Using GPAW at the PBEsol level, the defect formation energy and maximum shift of a host atom were obtained for 9 copper interstitials in crystals that contain carbon. They are listed below.

```
crystal    crystal structure                             defect  defect formation energy (eV)  max. shift of a host atom (Å)
Ge2PbC3                 P3m1  Cu interstitial, cell of 25 atoms                           3.4                            0.3
Ge3C                  P6_3mc  Cu interstitial, cell of 33 atoms                           1.8                            0.5
Si2GeSnC2               P3m1  Cu interstitial, cell of 25 atoms                           2.2                            1.0
Si4GeC3                 Amm2  Cu interstitial, cell of 33 atoms                           2.4                            0.9
Ge7C                   P-43m  Cu interstitial, cell of 33 atoms                           0.8                            0.2
Si5PbC6                 P3m1  Cu interstitial, cell of 37 atoms                           4.4                            0.2
Si3Ge2C                 P3m1  Cu interstitial, cell of 25 atoms                           0.8                            0.7
TiSi3C4                  R3m  Cu interstitial, cell of 33 atoms                           2.7                            0.1
ZnGeSeC           I2_12_12_1  Cu interstitial, cell of 33 atoms                           1.8                            0.1
```

No clear link between the maximum shift of a host atom and the defect formation energy can be seen here. Averaged over the 5 crystals that contain silicon, the maximum shift of a host atom is 0.6 Å, against 0.3 Å for the rest. The defects carry no charge, and the atoms added or removed are exchanged with the pure elements.